## Crystals of space group Pmm2 that contain sulfur: formation energy and lattice parameter a

The rows hold 7 crystals of space group Pmm2 that contain sulfur. Their formation energy and lattice parameter a are calculated values, obtained with PBE+D3(BJ) in the unnamed plane-wave code. Unlike the other values, mean atomic mass is taken directly from the formula.

| crystal | formation energy (eV/atom) | a (Å) | mean atomic mass (u) |
|---|---|---|---|
| NbW2MoS8 | -1.02 | 3.19 | 68 |
| Cu6Te5S | -0.02 | 3.27 | 88 |
| ReMo3S8 | -0.87 | 3.13 | 61 |
| ReW2MoS8 | -0.84 | 3.14 | 76 |
| VW3S8 | -0.97 | 3.15 | 72 |
| ReW3S8 | -0.82 | 3.14 | 83 |
| V3ReS8 | -0.97 | 3.11 | 50 |

- The lattice parameter a of Cu6Te5S is the largest here, at 3.27 Å. That of V3ReS8 is the smallest, at 3.11 Å.
- Lattice parameter a and mean atomic mass go together, as a rule. A larger lattice parameter a mostly comes with a higher mean atomic mass.
- NbW2MoS8 breaks the tendency. With 3.19 Å, its lattice parameter a is larger than the 3.14 Å of ReW3S8. Its mean atomic mass of 68 u is lower than the 83 u of ReW3S8.
- Of the crystals, 4 contain rhenium. Their mean lattice parameter a is 3.13 Å, against 3.20 Å for the others.